The table below lists the change in volume per atom and distance to the site's neighbours of 8 cobalt-doped crystals that contain palladium, all calculated with EAM in LAMMPS 22 Jul 2025.

```
crystal    crystal structure                      defect  change in volume (%)  mean distance to neighbours (Å)
Ni5Pd                   C2/m  Co-doped, cell of 36 atoms                 0.062                           2.5607
NiPd                 WC type  Co-doped, cell of 36 atoms                −0.049                           2.6550
FePd                    R-3m  Co-doped, cell of 32 atoms                −0.053                           2.6565
FePd3             Cu3Au type  Co-doped, cell of 32 atoms                −0.093                           2.7043
Fe3NiPdPt               Amm2  Co-doped, cell of 36 atoms                −0.112                           2.6016
CuPd7                  Fm-3m  Co-doped, cell of 32 atoms                −0.145                           2.7205
Pd                       fcc  Co-doped, cell of 27 atoms                −0.767                           2.7208
Ti2PdPt9              P4/mmm  Co-doped, cell of 24 atoms                −1.228                           2.7506
```

Co-doped Ti2PdPt9 has the largest distance to the site's neighbours here, 2.7506 Å, while Co-doped Ni5Pd has the smallest distance to the site's neighbours, 2.5607 Å. The change in volume per atom and the distance to the site's neighbours mostly move in opposite directions here. Not every pair fits. Co-doped FePd has a change in volume per atom of −0.053 % and Co-doped Fe3NiPdPt one of −0.112 %, so the change in volume per atom of Co-doped FePd is larger, but the distance to the site's neighbours of Co-doped FePd is larger: 2.6565 Å, compared with 2.6016 Å for Co-doped Fe3NiPdPt. Averaged over the 3 crystals that contain nickel, the distance to the site's neighbours is 2.6058 Å. For the rest it is 2.7105 Å.